### Table of net spin moment per atom and volume per atom for crystals that contain lithium

The table below lists the net spin moment per atom and volume per atom of 10 crystals that contain lithium, all calculated with PBEsol in the unnamed code.

```
crystal             net moment per atom (μB)  volume per atom (Å³)
LiMn4CuS8 (F-43m)                       0.71                  15.8
Cs2LiCoF6 (R-3m)                        0.40                  15.5
LiTi (CsCl type)                        0.14                  15.5
Li4In2CoAu (R3m)                        0.06                  15.4
LiVS2 (R-3m)                            0.00                  14.8
Li4In2CoCu (R3m)                        0.03                  14.7
LiNbMnO4 (P4_322)                       0.71                  11.3
LiVMnO4 (Cmcm)                          0.71                  10.9
Li12Mn4SO11 (Amm2)                      0.56                  10.5
Li2FeCoO4 (R-3m)                        0.12                   7.9
```

LiMn4CuS8 and Cs2LiCoF6 have nearly the same volume per atom (15.8 Å³ and 15.5 Å³) but clearly different values of net spin moment per atom: 0.71 μB and 0.40 μB. Within this table, knowing the volume per atom doesn't help much in guessing the net spin moment per atom. Splitting the table: 4 crystals contain manganese, and their mean net spin moment per atom is 0.67 μB, against 0.12 μB for the remaining ones.